### A table of crystals that contain arsenic with their density and mean nearest-neighbour distance

Below are the density and mean nearest-neighbour distance of 9 crystals that contain arsenic. We calculated them with PET-OMAD-S, using UPET. The mean atomic mass is not a calculated result. It follows directly from the formula.

\begin{tabular}{lrrr}
\hline
crystal & mean atomic mass (u) & density (g/cm³) & mean nearest-neighbour distance (Å) \\
\hline
In4Sb2AsP (P-42m) & 101.09 & 5.50 & 2.65 \\
In5Bi2AsP2 (Cm) & 112.89 & 6.18 & 2.63 \\
Al2In4Sb3As3 (Pmm2) & 91.94 & 5.20 & 2.63 \\
NaLiAs2Se4 (Cm) & 61.96 & 4.59 & 2.47 \\
Al5GaAs6 (Cm) & 54.51 & 3.96 & 2.45 \\
GaAlAs2 (Pmc2\_1) & 61.64 & 4.48 & 2.45 \\
Al3SbAsP (P3m1) & 51.43 & 3.57 & 2.45 \\
Al2AsP (R3m) & 39.96 & 3.07 & 2.39 \\
Al6AsP5 (R3) & 32.64 & 2.60 & 2.37 \\
\hline
\end{tabular}

In5Bi2AsP2 has the highest density in the table, at 6.18 g/cm³. Al6AsP5 has the lowest density, at 2.60 g/cm³. Rank the crystals by mean atomic mass, then by density. The two rankings match exactly.